Calculations with SevenNet-0 in SevenNet 0.13.0 give the longitudinal speed of sound and volume per atom for the 13 crystals of space group R-3 in the table below.

| crystal | longitudinal speed of sound (km/s) | volume per atom (Å³) |
|---|---|---|
| Ca3MgTe8 | 2.9 | 34.597 |
| Hf3Au4 | 3.3 | 19.430 |
| WMo6 | 5.0 | 15.962 |
| Sr2TaBiO6 | 5.1 | 15.245 |
| CdPbO3 | 4.3 | 14.732 |
| La2AlBiO6 | 4.9 | 14.250 |
| SnPbB2O6 | 5.1 | 12.480 |
| GePbB2O6 | 5.6 | 11.415 |
| SiPbB2O6 | 6.0 | 10.729 |
| VGaO3 | 6.9 | 10.396 |
| MgGeO3 | 7.7 | 10.103 |
| MgMnO3 | 7.5 | 10.100 |
| Li2TaPO6 | 7.7 | 9.110 |

Consider the series SiPbB2O6 6.0 km/s, GePbB2O6 5.6 km/s, SnPbB2O6 5.1 km/s. Here one element is replaced by the next one down its group, and each time the longitudinal speed of sound decreases. In most of the table, the longitudinal speed of sound falls as the volume per atom rises, so that a larger volume per atom tends to come with a lower longitudinal speed of sound. WMo6 and CdPbO3 go against this. Although WMo6 has the larger volume per atom of the two (15.962 Å³ and 14.732 Å³), its longitudinal speed of sound of 5.0 km/s is higher than the 4.3 km/s of CdPbO3. Averaged over the 10 crystals that contain oxygen, the longitudinal speed of sound is 6.1 km/s, compared with 3.7 km/s for the remaining crystals.